The table below lists the calculated bulk modulus, minimum optical phonon frequency, shear modulus and longitudinal speed of sound of 7 crystals that contain sulfur, obtained with PET-OMat-S+D3(BJ) in UPET 0.3.1.

```
crystal    structure  bulk modulus (GPa)  min. optical phonon at Γ (cm⁻¹)  shear modulus (GPa)  longitudinal speed of sound (km/s)
Zn3HgSeS3         Pm               65.61                             14.2                   25                                 4.2
Zn4Te2SeS         Pm               53.61                             24.4                   22                                 4.0
Bi3SbTe5S         Cm               36.04                             31.8                   17                                 2.8
LuScB2S6         R-3               75.01                             39.8                   30                                 5.6
ZnAgPS4          I-4               39.35                             53.5                   14                                 4.0
Zn2BeS3         P3m1               81.62                             62.2                   39                                 6.0
YPS4             I-4               29.31                             82.9                   17                                 4.1
```

At one end of the range sits Zn2BeS3, with a longitudinal speed of sound of 6.0 km/s. At the other end is Bi3SbTe5S, with 2.8 km/s. Looking down the table, the crystals with a higher longitudinal speed of sound mostly show a higher shear modulus as well. Not every crystal follows this pattern. Compare ZnAgPS4 and Bi3SbTe5S, whose longitudinal speed of sound values are 4.0 km/s and 2.8 km/s, respectively. Although the longitudinal speed of sound of ZnAgPS4 is higher, its shear modulus (14 GPa) is lower than that of Bi3SbTe5S (17 GPa).